The table below lists elastic constant C11, mean nearest-neighbour distance and shear modulus for 6 crystals that contain oxygen, all calculated with PET-MAD-S 1.6+D3(BJ) in UPET.

<table>
<tr><th>crystal</th><th>C11 (GPa)</th><th>mean nearest-neighbour distance (Å)</th><th>shear modulus (GPa)</th></tr>
<tr><td>HfSiO4 (F-43m)</td><td>127</td><td>1.6665</td><td>20</td></tr>
<tr><td>Sc3Ga3WO12 (R3)</td><td>235</td><td>1.9217</td><td>75</td></tr>
<tr><td>Li2BiSbO6 (R3)</td><td>236</td><td>1.9694</td><td>88</td></tr>
<tr><td>PbTiO3 (cubic perovskite)</td><td>305</td><td>2.1229</td><td>100</td></tr>
<tr><td>CaTiO3 (cubic perovskite)</td><td>374</td><td>2.0781</td><td>116</td></tr>
<tr><td>TiO2 (Pa-3)</td><td>463</td><td>1.9781</td><td>117</td></tr>
</table>

Roughly speaking, elastic constant C11 follows mean nearest-neighbour distance: a larger mean nearest-neighbour distance mostly goes with a higher elastic constant C11. PbTiO3 and TiO2 don't fit this. The mean nearest-neighbour distance of PbTiO3 is larger (2.1229 Å vs. 1.9781 Å), but its elastic constant C11 of 305 GPa is lower than the 463 GPa of TiO2.

A close match in mean nearest-neighbour distance doesn't mean a close elastic constant C11. Compare Li2BiSbO6 (1.9694 Å, 236 GPa) with TiO2 (1.9781 Å, 463 GPa). Of all crystals in the table, PbTiO3 has the largest mean nearest-neighbour distance (2.1229 Å) and HfSiO4 the smallest mean nearest-neighbour distance (1.6665 Å).